Using GLLB-SC within GPAW, we calculated the minimum direct gaps of 9 crystals of space group P3m1 that contain sulfur. The results are collected in the table. The geometries used here were obtained from an earlier relaxation with LDA. The mean atomic mass is not a computed quantity but follows directly from the chemical formula.

```
crystal   minimum direct gap (eV)  mean atomic mass (u)
Ge3TeSeS                     0.51                 76.09
Pb3TeSeS                     0.88                143.37
Zn3TeS2                      1.00                 64.64
Cd2SeS                       1.73                 83.96
Cd8SeS7                      1.91                 75.17
ZnCdSeS                      2.42                 72.21
Zn2CdS3                      2.97                 56.56
Zn4SeS3                      3.11                 54.58
MgCdS2                       3.79                 50.21
```

The data indicate an inverse tendency: where the mean atomic mass is higher, the minimum direct gap is mostly smaller. This tendency is not without exceptions. Although Cd8SeS7 has the higher mean atomic mass (75.17 u against 64.64 u for Zn3TeS2), its minimum direct gap of 1.91 eV is larger than that of Zn3TeS2, 1.00 eV.

Whether all of these crystals can actually be made is not determined by calculations of this type, and some exist only in theory.